Overview of the calculated mean nearest-neighbour distance and surface energy of films that contain barium

The table collects the calculated mean nearest-neighbour distance and surface energy of 7 films that contain barium, obtained with SevenNet-l3i5 as implemented in SevenNet.

| crystal | crystal structure | film | mean nearest-neighbour distance (Å) | surface energy (J/m²) |
|---|---|---|---|---|
| Ba2CaB2O6(100) | C2/m | 8.4 Å | 1.73 | 0.731 |
| Ba2LaNbO6(010) | C2/m | 12.3 Å | 2.19 | 0.872 |
| Ba2Bi2Se3O2(010) | C2/m | 4.2 Å | 2.39 | 0.314 |
| Ba2Si3Ge(010) | Imm2 | 7.1 Å | 2.71 | 0.486 |
| BaClF(100) | P4/nmm | 10.9 Å | 2.80 | 0.369 |
| BaSn(001) | Cmcm | 9.5 Å | 3.32 | 0.311 |
| BaCa5(100) | C2/m | 9.8 Å | 3.90 | 0.180 |

An inverse relation between mean nearest-neighbour distance and surface energy is seen: the crystals with a larger mean nearest-neighbour distance mostly show a lower surface energy. The tendency does not hold for Ba2LaNbO6(010) and Ba2CaB2O6(100). With a mean nearest-neighbour distance of 2.19 Å, Ba2LaNbO6(010) exceeds Ba2CaB2O6(100) (1.73 Å), but its surface energy, 0.872 J/m², is higher than that of Ba2CaB2O6(100), 0.731 J/m². The surface energy is highest for Ba2LaNbO6(010) (0.872 J/m²) and lowest for BaCa5(100) (0.180 J/m²).